Here we compare 9 crystals of the Cu3Au type. For each, the table gives the shear modulus, volume per atom, Poisson's ratio and transverse speed of sound. These were calculated with SevenNet-l3i5, using SevenNet.

```
crystal  shear modulus (GPa)  volume per atom (Å³)  Poisson's ratio  transverse speed of sound (km/s)
ScIn3                  13.51                  23.3           0.3926                               1.4
ScGa3                  19.31                  17.5           0.3686                               1.8
ScAl3                  35.26                  17.4           0.3153                               3.4
AgPt3                  50.08                  16.1           0.3824                               1.7
PdPt3                  58.82                  15.6           0.3789                               1.8
Ni3Sn                  59.21                  12.9           0.3376                               2.5
PtW3                   64.73                  16.0           0.4002                               1.8
Ni3Ir                  95.78                  11.6           0.3325                               2.7
TaIr3                 114.20                  15.2           0.3471                               2.3
```

- Of all crystals in the table, ScIn3 has the largest volume per atom, at 23.3 Å³. The smallest volume per atom belongs to Ni3Ir, at 11.6 Å³.
- A larger volume per atom usually means a lower shear modulus in this table. The link is a tendency, not an exact one.
- PtW3 and PdPt3 do not fit the tendency. PtW3 has a larger volume per atom (16.0 Å³, against 15.6 Å³ for PdPt3). Its shear modulus is higher all the same (64.73 GPa, against 58.82 GPa).
- In ScAl3 17.4 Å³, ScGa3 17.5 Å³, ScIn3 23.3 Å³, one element moves down its group. At each step the volume per atom increases.
- Consider the 3 crystals that contain scandium. Their volume per atom averages 19.4 Å³. For all other crystals, the average is 14.6 Å³.